Films with (001) faces that contain germanium, surface energy and mean nearest-neighbour distance

Computed with SevenNet-l3i5 (SevenNet 0.13.0): surface energy and mean nearest-neighbour distance for 17 films with (001) faces that contain germanium.

```
crystal          crystal structure    film  surface energy (J/m²)  mean nearest-neighbour distance (Å)
SrCaGe(001)                   Pnma  13.8 Å                   0.38                               3.0770
CoNiSiGe(001)                 P2_1   9.2 Å                   0.78                               2.3351
NiRuGe2(001)                  P2_1   4.7 Å                   0.87                               2.4686
HfGeO4(001)                 I4_1/a  10.5 Å                   0.89                               1.8479
NiGe(001)                     Pnma   8.8 Å                   0.98                               2.3577
FeGe(001)                    P2_13   7.0 Å                   1.00                               2.4000
NiPdGe(001)                 P4/nmm  12.4 Å                   1.17                               2.4630
WMo2Si2Ge4(001)               C2/m  12.5 Å                   1.24                               2.6097
Al4GeO8(001)                  C2/m  22.8 Å                   1.37                               1.8051
TiSiGe(001)                   C2/c   8.7 Å                   1.43                               2.5944
CoIrSiGe(001)                 P2_1   4.8 Å                   1.44                               2.3216
HfTa2Ge6(001)                 C222   6.8 Å                   1.53                               2.7111
Ta3Si2Ge4(001)                  C2  13.4 Å                   1.55                               2.6381
Co2SiGe(001)                  P2_1  13.5 Å                   1.59                               2.3033
MoGe2(001)                    Pnma  17.1 Å                   1.84                               2.5895
TiGeO4(001)                P-42_1m  11.8 Å                   1.88                               1.8631
GeO2(001)                   rutile   4.3 Å                   2.05                               1.7856
```

The surface energy says little about the mean nearest-neighbour distance here.